Calculations with PBEsol in FLEUR gave the minimum direct gaps listed here for 12 crystals of two elements. The crystal structures were relaxed beforehand with PBE. The mean atomic mass is taken from the formula rather than from the calculations.

```
crystal     structure  mean atomic mass (u)  minimum direct gap (eV)
Cs2Pt        P6_3/mmc                   154                      1.7
KI          CsCl type                    83                      3.5
HfO2           Pca2_1                    70                      4.5
K2Te     antifluorite                    69                      2.1
Ta2O5            Cmmm                    63                      2.7
Si3Ge5           P3m1                    56                      0.3
SrF2           Pmc2_1                    42                      6.2
GaN       zinc blende                    42                      1.5
GeO2             Pbcn                    35                      1.5
Mg3P2           Pn-3m                    27                      1.1
MgO          wurtzite                    20                      3.3
MgO             Pm-3n                    20                      2.8
```

- The mean atomic mass and the minimum direct gap show no clear relation in this table.
- Although their mean atomic masses are close (70 u for HfO2, 69 u for K2Te), the minimum direct gap of HfO2 is 4.5 eV and that of K2Te is 2.1 eV.
- The minimum direct gap is largest for SrF2 (6.2 eV) and smallest for Si3Ge5 (0.3 eV).